### Computed minimum optical phonon frequency and mean nearest-neighbour distance of crystals of space group P4/mmm that contain nitrogen

We calculated the minimum optical phonon frequency and mean nearest-neighbour distance of 10 crystals of space group P4/mmm that contain nitrogen with PBEsol in VASP, and the table collects the results. Unlike the other columns, the mean atomic mass comes directly from the formula, not from the calculations.

| crystal | mean atomic mass (u) | min. optical phonon at Γ (cm⁻¹) | mean nearest-neighbour distance (Å) |
|---|---|---|---|
| AlMoN2 | 38 | 194.95 | 2.08 |
| YSc2AlN4 | 33 | -186.42 | 2.09 |
| GaInSbN | 80 | -343.23 | 2.58 |
| HfWCN | 97 | 99.86 | 2.19 |
| Ti4CN3 | 31 | 202.03 | 2.10 |
| Zr2CN | 52 | 215.94 | 2.31 |
| ZrTaCN | 75 | 178.83 | 2.23 |
| ZrVN2 | 43 | 149.46 | 2.18 |
| Li5TiAs2N | 27 | 77.55 | 2.19 |
| NbPbNO2 | 69 | -334.70 | 2.18 |

The highest minimum optical phonon frequency belongs to Zr2CN, at 215.94 cm⁻¹. The lowest belongs to GaInSbN, at -343.23 cm⁻¹. The mean atomic mass and the minimum optical phonon frequency vary here without a clear connection. A mean minimum optical phonon frequency of 174.16 cm⁻¹ holds for the 4 crystals that contain carbon, against -73.73 cm⁻¹ for the rest.

When a phonon frequency is listed as negative, the frequency is in fact imaginary. This indicates that the structure, in this form, is not stable.